### Data brief: maximum lasting d-shell moment and maximum instantaneous d-shell moment of crystals of three elements

Using PBEsol+DMFT in w2dynamics 1.1.5 on the bands of Quantum ESPRESSO 7.5, the maximum lasting d-shell moment and maximum instantaneous d-shell moment were calculated for 14 crystals of three elements, and the results are tabulated below. Before the calculations, the structures were relaxed using r2SCAN. The DMFT results are for the paramagnetic state at 600 K. Mean atomic masses are taken from the formulae, not from the calculations.

| crystal | structure | max. lasting moment of a d shell (μB) | max. instantaneous moment of a d shell (μB) | mean atomic mass (u) |
|---|---|---|---|---|
| BiFeO3 | R3m | 4.682 | 4.71 | 62.56 |
| V2Zn5In | C222 | 3.133 | 3.44 | 67.95 |
| MoSnO4 | I4_1md | 1.758 | 2.16 | 46.44 |
| Co3Ni3Pd | R3m | 1.309 | 1.79 | 65.61 |
| LaNiO3 | R-3c | 0.544 | 1.34 | 49.12 |
| Ga4Co3Ir | Im-3m | 0.264 | 1.39 | 80.99 |
| AlGaCo2 | Heusler | 0.179 | 1.34 | 53.64 |
| ZrTa8Nb | P-1 | 0.149 | 1.74 | 163.17 |
| CoNiSi2 | Pmc2_1 | 0.099 | 1.32 | 43.45 |
| ScRuGe | P-62m | 0.090 | 1.46 | 72.89 |
| Nb2Al3Ni | P6_3/mmc | 0.084 | 1.74 | 54.24 |
| Ni2BC | P2_1/m | 0.058 | 1.04 | 35.05 |
| ReMoB2 | I-4m2 | 0.051 | 1.71 | 75.95 |
| BaNiS3 | P6_3/mmc | 0.027 | 1.10 | 58.44 |

As a tendency, a larger maximum lasting d-shell moment goes with a larger maximum instantaneous d-shell moment. For LaNiO3 and Nb2Al3Ni the order is different: LaNiO3 has the larger maximum lasting d-shell moment (0.544 μB versus 0.084 μB), while its maximum instantaneous d-shell moment (1.34 μB) is smaller than that of Nb2Al3Ni (1.74 μB).